### Values of mean nearest-neighbour distance and effective electron mass obtained for crystals that contain magnesium

Using Quantum ESPRESSO 7.5 with PBEsol, the mean nearest-neighbour distance and effective electron mass were computed for 16 crystals that contain magnesium. The table below summarises the results.

| crystal | structure | mean nearest-neighbour distance (Å) | electron mass (mₑ) |
|---|---|---|---|
| Mg2ZrTiO6 | P4mm | 1.917 | 0.494 |
| Mg4CdO5 | I4/mmm | 2.089 | 0.325 |
| Ba2MgO3 | P-3m1 | 2.517 | 0.559 |
| MgZn2CdTe4 | Cm | 2.676 | 0.095 |
| Mg4Te3Se | P-4m2 | 2.713 | 0.190 |
| LiMgP | half-Heusler | 2.585 | 0.309 |
| MgZnGe2O4 | P3m1 | 2.011 | 0.964 |
| Mg3Zn2O5 | C2/m | 2.106 | 0.287 |
| MgTiN2 | I-42d | 1.963 | 0.824 |
| SrMgHfTiO6 | Pmm2 | 1.993 | 0.795 |
| MgZr2O5 | Cmcm | 2.023 | 1.491 |
| Mg2TiGeO6 | R3 | 1.900 | 1.347 |
| MgCdF4 | P4/mmm | 2.209 | 0.444 |
| Na2MgGeO4 | C2/m | 2.046 | 0.341 |
| MgS2 | Pa-3 | 2.254 | 0.707 |
| Cs2MgS2O6 | R-3m | 1.874 | 1.168 |

Crystals with a larger mean nearest-neighbour distance tended to have a smaller effective electron mass. This tendency did not hold for Ba2MgO3 and Mg4CdO5. Although Ba2MgO3 had the larger mean nearest-neighbour distance (2.517 Å against 2.089 Å), its effective electron mass of 0.559 mₑ was larger than the 0.325 mₑ of Mg4CdO5. The effective electron mass of SrMgHfTiO6 was 0.795 mₑ and that of MgZr2O5 was 1.491 mₑ, a clear difference, while their mean nearest-neighbour distance was nearly equal at 1.993 Å and 2.023 Å.